### Band gap and effective electron mass of crystals of four elements

For 6 crystals of four elements, the table gives the band gap and effective electron mass that TM calculations in VASP yield. r2SCAN provides the relaxed crystal structures that these calculations start from. The calculations do not produce the mean atomic mass. It follows from the formula.

```
crystal    structure  mean atomic mass (u)  band gap (eV)  electron mass (mₑ)
Hf2InCuO6         R3                 63.13           1.08                 0.4
Sr2ZrPbO6       I4/m                 56.97           2.65                 0.4
In2CdGeP4      I-42m                 67.32           0.94                 0.1
LaMg2TaO6       C2/m                 46.45           3.05                 0.6
Ca2LaTaO6       C2/m                 49.60           3.45                 0.7
InCuSi2O6         R3                 33.05           0.38                 0.4
```

- When we move to crystals whose band gap is larger, the effective electron mass mostly becomes larger too.
- In2CdGeP4 runs against this tendency: its band gap is larger than that of InCuSi2O6 (0.94 eV against 0.38 eV), yet its effective electron mass is smaller (0.1 mₑ against 0.4 mₑ).
- On average, the band gap is 0.80 eV for the 3 crystals that contain indium and 3.05 eV for the rest.